### Calculated band gap and ionisation energy for films with (11-20) faces

The table below lists the band gap and ionisation energy of 14 films with (11-20) faces, all calculated with HSE06@PBE in GPAW. These calculations start from structures that had already been relaxed, using PBE rather than the method applied here.

<table>
<tr><th>crystal</th><th>crystal structure</th><th>film</th><th>band gap (eV)</th><th>ionisation energy (eV)</th></tr>
<tr><td>BeTe(11-20)</td><td>wurtzite</td><td>14.0 Å</td><td>2.8</td><td>5.7</td></tr>
<tr><td>Li3As(11-20)</td><td>P6/mmm</td><td>11.3 Å</td><td>1.4</td><td>4.4</td></tr>
<tr><td>Ga3InP4(11-20)</td><td>P3m1</td><td>4.0 Å</td><td>2.7</td><td>6.2</td></tr>
<tr><td>MgZnO2(11-20)</td><td>P3m1</td><td>9.9 Å</td><td>3.8</td><td>7.3</td></tr>
<tr><td>KCaCO3F(11-20)</td><td>P-6m2</td><td>10.3 Å</td><td>5.7</td><td>7.1</td></tr>
<tr><td>Cs6IClO2(11-20)</td><td>P-6m2</td><td>8.1 Å</td><td>2.8</td><td>3.8</td></tr>
<tr><td>Al2TeC(11-20)</td><td>R3m</td><td>5.5 Å</td><td>0.9</td><td>4.8</td></tr>
<tr><td>Cd3TeSe2(11-20)</td><td>P3m1</td><td>4.5 Å</td><td>2.6</td><td>6.2</td></tr>
<tr><td>AlGaO3(11-20)</td><td>R-3</td><td>9.9 Å</td><td>3.9</td><td>8.4</td></tr>
<tr><td>GaAlAs2(11-20)</td><td>R3m</td><td>12.2 Å</td><td>1.6</td><td>5.5</td></tr>
<tr><td>Al2InN3(11-20)</td><td>–</td><td>10 Å, In at the surface</td><td>2.2</td><td>6.0</td></tr>
<tr><td>ZnCdTe2(11-20)</td><td>P3m1</td><td>9.0 Å</td><td>2.4</td><td>5.9</td></tr>
<tr><td>GaInN2(11-20)</td><td>R3m</td><td>5.1 Å</td><td>1.4</td><td>6.0</td></tr>
<tr><td>Al2O3(11-20)</td><td>R-3c</td><td>4.8 Å</td><td>4.7</td><td>8.0</td></tr>
</table>

- The ionisation energy ranges from 3.8 eV for Cs6IClO2(11-20) up to 8.4 eV for AlGaO3(11-20).
- The ionisation energy and the band gap are broadly linked, in that crystals with a higher ionisation energy mostly show a larger band gap.
- The tendency does not hold everywhere. Compared with Cs6IClO2(11-20), GaInN2(11-20) has a higher ionisation energy (6.0 eV against 3.8 eV) but a smaller band gap (1.4 eV against 2.8 eV).
- The 5 crystals that contain oxygen have a mean ionisation energy of 6.9 eV, while the rest average 5.6 eV.